### Calculated substitution energy, change in volume per atom and distance to the site's neighbours for point defects in crystals that contain tin

Listed here are the substitution energy, change in volume per atom and distance to the site's neighbours of 20 point defects in crystals that contain tin. All values were obtained from r2SCAN calculations run in the unnamed plane-wave code.

\begin{tabular}{lrrrrr}
\hline
crystal & crystal structure & defect & substitution energy (eV) & change in volume (\%) & mean distance to neighbours (Å) \\
\hline
AgPd2Sn & P4/mmm & Cd-doped, cell of 32 atoms & 0.5 & 1.305 & 2.8884 \\
Sn & diamond & Mo-doped, cell of 32 atoms & 3.1 & -0.888 & 2.7290 \\
SnO2 & Pa-3 & Ta-doped, cell of 24 atoms & -2.8 & 1.341 & 2.0178 \\
Ge15Sn & P3m1 & Sb-doped, cell of 48 atoms & 0.8 & 1.431 & 2.6586 \\
SnTe & rock salt & Cl-doped, cell of 32 atoms & 0.0 & -0.241 & 3.2094 \\
Si5Ge4Sn & Imm2 & S-doped, cell of 50 atoms & 1.6 & 0.277 & 2.5287 \\
Cu2ZnSnSe4 & I-4 & As-doped, cell of 40 atoms & 1.6 & -0.432 & 2.5439 \\
BaZnSnSb2 & Cmc2\_1 & Se-doped, cell of 30 atoms & -0.6 & -0.684 & 3.1824 \\
Sn2PbSe2S & P3m1 & Sb-doped, cell of 24 atoms & 1.6 & 0.506 & 2.9284 \\
Si2Ge2SnC & P3m1 & As-doped, −2\% biaxial strain in the (0001) plane, cell of 24 atoms & 0.4 & 0.402 & 2.3656 \\
ZnSnP2 & I-42d & Mg-doped, cell of 40 atoms & 0.8 & -0.425 & 2.5181 \\
Si5Sn2 & R3m & Sb-doped, cell of 42 atoms & 0.7 & -0.186 & 2.5911 \\
Sn3PbTe4 & Cmmm & As-doped, cell of 32 atoms & 0.8 & -2.033 & 2.9751 \\
NbSnS2 & P6\_3/mmc & N-doped, cell of 32 atoms & 1.4 & -1.266 & 2.1393 \\
CoSn2 & I4/mcm & Fe-doped, cell of 24 atoms & 0.7 & 0.042 & 2.7099 \\
Sc2Au2GeSn & P-4m2 & Mn-doped, cell of 24 atoms & 2.2 & -0.360 & 2.6941 \\
SiSn & Ama2 & As-doped, cell of 32 atoms & -0.6 & 0.300 & 2.5134 \\
GeSn2Te4 & P-1 & Sb-doped, cell of 35 atoms & 0.3 & 0.343 & 3.0768 \\
SnS2 & Fd-3m & Ru-doped, cell of 24 atoms & 0.7 & -1.456 & 2.4022 \\
Cu2ZnSnS4 & I-4 & Ta-doped, cell of 32 atoms & -0.6 & -0.672 & 2.3499 \\
\hline
\end{tabular}

No consistent tendency linking change in volume per atom to substitution energy can be made out from these data. The highest substitution energy in the table is found for Mo-doped Sn (3.1 eV), and the lowest substitution energy for Ta-doped SnO2 (−2.8 eV). The defect energies refer to neutral defects, with atoms exchanged with the pure elements.